The elastic constant C12, elastic constant C13 and minimum optical phonon frequency of 10 crystals that contain tantalum were calculated with PET-MAD-S 1.6 by means of UPET. The values are reported in the table below.

| crystal | structure | C12 (GPa) | C13 (GPa) | min. optical phonon at Γ (cm⁻¹) |
|---|---|---|---|---|
| TaSbC2 | P3m1 | 134 | 7.7 | 35.95 |
| TiTa2Nb3N6 | P3m1 | 124 | 89.2 | 73.56 |
| ZrTaN2 | P-6m2 | 126 | 94.0 | 153.62 |
| ScTa5 | P-62m | 465 | 103.2 | 33.42 |
| TiTa2N3 | I4/mmm | 285 | 116.1 | 78.04 |
| Ta2SeS | P-6m2 | 128 | 136.4 | 89.37 |
| Ta3C2 | P6_3/mmc | 112 | 166.3 | −75.71 |
| Ta4MoC5 | R-3m | 150 | 202.0 | 71.66 |
| TaWCN | R3m | 226 | 217.3 | 134.19 |
| TaNb3VN5 | R3m | 173 | 221.9 | 52.47 |

Among the crystals listed, ZrTaN2 has the highest minimum optical phonon frequency, at 153.62 cm⁻¹, whereas the lowest minimum optical phonon frequency, −75.71 cm⁻¹, belongs to Ta3C2. The elastic constant C13 and the minimum optical phonon frequency do not appear to be related in any clear way for the crystals listed here. Imaginary frequencies are given in the table with a negative sign. Their presence shows that the structure, as given, is not stable.